**Computed values of linear thermal expansion coefficient at 300 K, transverse speed of sound and mean nearest-neighbour distance for crystals that contain fluorine**

This entry records calculated linear thermal expansion coefficient at 300 K, transverse speed of sound and mean nearest-neighbour distance for 11 crystals that contain fluorine. All values were obtained with PBEsol as implemented in Quantum ESPRESSO 7.5.

| crystal | structure | linear thermal expansion at 300 K (×10⁻⁶/K) | transverse speed of sound (km/s) | mean nearest-neighbour distance (Å) |
|---|---|---|---|---|
| K2HF | P4/mmm | 36.53 | 2.68 | 2.69 |
| LiF | rock salt | 32.56 | 4.42 | 2.00 |
| Cs2NaScF6 | Fm-3m | 31.07 | 2.18 | 2.28 |
| Cs2NaInF6 | Fm-3m | 30.90 | 2.04 | 2.32 |
| GaInF6 | R-3 | 22.98 | 2.54 | 1.92 |
| SrIF | P4/nmm | 22.23 | 1.67 | 2.78 |
| AlGaF6 | R-3 | 20.69 | 3.70 | 1.82 |
| CsCaF3 | cubic perovskite | 17.12 | 2.63 | 2.43 |
| BaZnAsF | P4/nmm | 16.40 | 1.82 | 2.59 |
| SrZnPF | P4/nmm | 15.63 | 2.83 | 2.46 |
| CsCdF3 | cubic perovskite | 13.81 | 2.14 | 2.42 |

The linear thermal expansion coefficient at 300 K and the transverse speed of sound do not appear to be related in any clear way here. Of the crystals in the table, K2HF has the largest linear thermal expansion coefficient at 300 K (36.53 ×10⁻⁶/K) and CsCdF3 the smallest (13.81 ×10⁻⁶/K).